Here are the calculated elastic constant C13, elastic constant C33 and transverse speed of sound for 16 crystals that contain phosphorus, obtained with PET-OMat-S in UPET.

| crystal | structure | C13 (GPa) | C33 (GPa) | transverse speed of sound (km/s) |
|---|---|---|---|---|
| In4As3P | I-42m | 38.1 | 74.6 | 2.30 |
| In7As6P | R3 | 25.7 | 96.2 | 2.26 |
| Ga2AsP | R-3m | 59.1 | 105.9 | 2.33 |
| Al2In5Sb2P5 | R3m | 30.1 | 109.1 | 2.50 |
| Al6Sb3As2P | P3m1 | 30.5 | 118.3 | 2.94 |
| Ga4In2As3P3 | P3m1 | 30.5 | 133.0 | 2.68 |
| Al4SbAsP2 | R3m | 36.6 | 137.1 | 3.35 |
| Ga2AsP | P3m1 | 26.6 | 151.6 | 3.03 |
| Al3Ga2InP6 | P3m1 | 35.5 | 159.5 | 3.61 |
| Ta2NbP3 | P-3m1 | 148.6 | 233.5 | 2.79 |
| AlGa2B2P5 | R3m | 51.9 | 233.7 | 4.28 |
| Ga8P3N5 | P3m1 | 65.1 | 242.8 | 3.55 |
| TiMnP2 | P-3m1 | 104.4 | 268.2 | 4.22 |
| GaB5As3P3 | P3m1 | 61.8 | 270.1 | 4.48 |
| MnNiP2 | P-3m1 | 53.3 | 294.5 | 3.61 |
| Ta2ReMoP4 | P3m1 | 145.5 | 482.0 | 3.37 |

The transverse speed of sound is highest for GaB5As3P3 (4.48 km/s) and lowest for In7As6P (2.26 km/s). In most cases, the crystal with the higher elastic constant C33 also has the higher transverse speed of sound. An exception is Ta2ReMoP4: its elastic constant C33 is higher than that of AlGa2B2P5 (482.0 GPa against 233.7 GPa), yet its transverse speed of sound is lower (3.37 km/s against 4.28 km/s). The 5 crystals that contain indium have a mean transverse speed of sound of 2.67 km/s. For the others the mean is 3.45 km/s.